# Results for crystals of two elements: minimum direct gaps

Listed below are 12 crystals of two elements together with their minimum direct gaps, as calculated with HSE06 using VASP. Before these calculations, all structures were relaxed with LDA. The mean atomic mass requires no calculation, since it is determined by the formula alone.

| crystal | structure | mean atomic mass (u) | minimum direct gap (eV) |
|---|---|---|---|
| ZnS | R3m | 49 | 3.7 |
| AlSb | wurtzite | 74 | 1.8 |
| SiSn | Pmma | 73 | 0.2 |
| ScN | P6_3/mmc | 29 | 2.2 |
| GeO2 | P4_12_12 | 35 | 5.5 |
| Nb2O5 | Pmmn | 38 | 4.0 |
| ZnSe | wurtzite | 72 | 2.8 |
| Bi2Se3 | Pnma | 131 | 1.4 |
| ZrO2 | P4_2/nmc | 41 | 5.9 |
| SnO2 | rutile | 50 | 2.9 |
| FeS2 | Pnnm | 40 | 2.7 |
| GeSe | rock salt | 76 | 0.2 |

- Averaged over the 4 crystals that contain oxygen, the minimum direct gap is 4.6 eV. For the remaining crystals the mean is 1.9 eV.
- Crystals with a larger minimum direct gap tend to have a lower mean atomic mass.
- The trend does not hold for ZnS and ScN. Although the minimum direct gap of ZnS is larger, at 3.7 eV compared with 2.2 eV, its mean atomic mass is higher: 49 u against 29 u.
- The trend also fails for ZrO2 relative to Nb2O5. Although the minimum direct gap of ZrO2, at 5.9 eV, is larger than the 4.0 eV of Nb2O5, the mean atomic mass of ZrO2 is higher, with 41 u compared with 38 u.